## Computed density of states near the Fermi level and formation energy of selected crystals of four elements

Using PBEsol as implemented in VASP, the density of states near the Fermi level and formation energy of 12 crystals of four elements were calculated. The results are shown below. Unlike the other columns, the mean atomic mass comes from the formula alone and not from the calculations.

```
crystal     structure  mean atomic mass (u)  DOS within 0.2 eV of the Fermi level (states/eV per atom)  formation energy (eV/atom)
V3InCu3Pd        P4mm                 70.59                                                      0.798                       0.028
HfV3CN3          P4mm                 48.17                                                      0.765                      -1.149
LuYInNi2         Amm2                 99.22                                                      0.550                      -0.564
NiAgPdSn         Amm2                 97.92                                                      0.469                      -0.217
Zn2Ni2AsP        P4mm                 59.01                                                      0.427                      -0.136
Ta2VWC2          P3m1                103.45                                                      0.402                      -0.482
Al2Ni2CuAg       Amm2                 57.13                                                      0.376                      -0.141
AlCuIN            R3m                 57.86                                                      0.363                       0.167
BaPd2SeC         P4mm                 88.23                                                      0.363                      -0.187
HfSi2SnC2        Imm2                 62.90                                                      0.197                      -0.010
Li2AlAuAs2        R3m                 64.61                                                      0.110                      -0.444
Sr2SnPbO6      P4/mmm                 59.71                                                      0.024                      -1.989
```

- In this table, the formation energy and the mean atomic mass show no clear relation to each other.
- The 3 crystals that contain copper have a mean formation energy of 0.018 eV/atom, and the others one of -0.575 eV/atom.
- The formation energy ranges from -1.989 eV/atom for Sr2SnPbO6 to 0.167 eV/atom for AlCuIN.